Crystals of space group P-3m1: mean nearest-neighbour distance and density

The table below lists the mean nearest-neighbour distance and density of 10 crystals of space group P-3m1, calculated with CHGNet 0.3.0 in the chgnet package. Unlike the other columns, the mean atomic mass comes from the chemical formula, not from the calculations.

```
crystal      mean nearest-neighbour distance (Å)  mean atomic mass (u)  density (g/cm³)
K3ScV2O8                                  1.9803                  28.0              2.9
Ba2TiNbS6                                 2.6465                  60.8              4.3
YSc2N3                                    2.3125                  36.8              4.8
Mg2NbO3                                   2.1253                  31.6              5.2
Y2SeO2                                    2.4348                  57.8              5.4
HfTi3AlN3                                 2.2149                  48.9              6.7
CrAg2O2                                   2.1090                  59.9              7.2
CoCu2Pd3Sn6                               2.6516                 101.5              8.6
Nb2WC3                                    2.2183                  67.6             10.1
PtIr                                      2.7326                 193.7             21.3
```

Among these crystals, K3ScV2O8 has the smallest mean nearest-neighbour distance (1.9803 Å) and PtIr the largest (2.7326 Å). Where the mean nearest-neighbour distance is larger, the mean atomic mass is usually higher too. Not every pair follows this. For YSc2N3 and CrAg2O2 the mean nearest-neighbour distance is 2.3125 Å and 2.1090 Å, and the mean atomic mass is 36.8 u and 59.9 u, so YSc2N3 has the larger mean nearest-neighbour distance but the lower mean atomic mass.